**Point defects in crystals that contain sulfur, with calculated change in volume per atom and distance to the site's neighbours**

The table listed the change in volume per atom and distance to the site's neighbours of 9 point defects in crystals that contain sulfur, calculated with MACE-MPA-0 in MACE.

```
crystal     crystal structure                      defect  change in volume (%)  mean distance to neighbours (Å)
MgHgS2                  P-4m2  Zn-doped, cell of 32 atoms                 -1.85                           2.3917
BaTiS4                   C2/c  Zr-doped, cell of 48 atoms                  1.27                           2.5747
LiTiS2                  P-3m1                    5.56% As                  1.15                           2.5745
Hf2S                 P6_3/mmc   P-doped, cell of 24 atoms                  0.27                           2.6324
Cd3SeS2                Cmc2_1                    5.56% Al                 -1.34                           2.3903
AlAgS2                  I-42d  Co-doped, cell of 32 atoms                 -2.00                           2.3761
In2Ag2Se3S                 C2  Cl-doped, cell of 32 atoms                  1.93                           3.0248
Mg6TeSe3S2               P3m1   P-doped, cell of 36 atoms                  0.72                           2.5158
ZnS                    P6_3mc  Mn-doped, cell of 36 atoms                  0.43                           2.3982
```

Crystals with a larger distance to the site's neighbours tended to have a larger change in volume per atom as well. Compared with LiTiS2 with 5.56% As, P-doped Hf2S had a larger distance to the site's neighbours, 2.6324 Å against 2.5745 Å, but a smaller change in volume per atom, 0.27 % against 1.15 %, contrary to the tendency. Co-doped AlAgS2 and Mn-doped ZnS had nearly the same distance to the site's neighbours, 2.3761 Å and 2.3982 Å, but clearly different values of change in volume per atom, -2.00 % and 0.43 %.